We calculated the substitution energy and density of states near the Fermi level of 11 point defects in crystals that contain ruthenium with PBE, using the unnamed code, and collect the results in the table below.

```
crystal,crystal structure,defect,substitution energy (eV),DOS within 0.4 eV of the Fermi level (states/eV per atom)
TaAlRu2,P4/mmm,"Zn-doped, cell of 32 atoms",0.99,0.207
Al2NiRu,Heusler,"Pt-doped, cell of 32 atoms",-0.77,0.368
Al8CoCuRu2,P4/mmm,"Fe-doped, cell of 48 atoms",0.53,0.415
Al4CuRu,P4/nmm,"Pt-doped, cell of 24 atoms",-1.69,0.420
CoNiRuGe6,P3m1,"In-doped, cell of 36 atoms",-0.10,0.423
TiRuO4,Cmmm,"Ta-doped, cell of 24 atoms",-0.09,0.507
LuRu2Si2,I4/mmm,"In-doped, cell of 25 atoms",2.76,0.508
Co3RuSi3Ge,R3,"Fe-doped, cell of 32 atoms",0.21,0.539
VRuN,I-4m2,"O-doped, cell of 30 atoms",-1.42,0.815
Ru,fcc,"Au-doped, cell of 27 atoms",0.58,1.058
Pd3Ru3Re2,C2/m,"Au-doped, cell of 32 atoms",0.35,1.075
```

No systematic correlation between the substitution energy and the density of states near the Fermi level is apparent in these data. With a density of states near the Fermi level of 1.075 states/eV per atom, Au-doped Pd3Ru3Re2 stands at the upper end of the range, while Zn-doped TaAlRu2, at 0.207 states/eV per atom, marks the lower end. Separating the 4 crystals that contain aluminium from the rest gives mean values of the density of states near the Fermi level of 0.352 states/eV per atom and 0.704 states/eV per atom, respectively.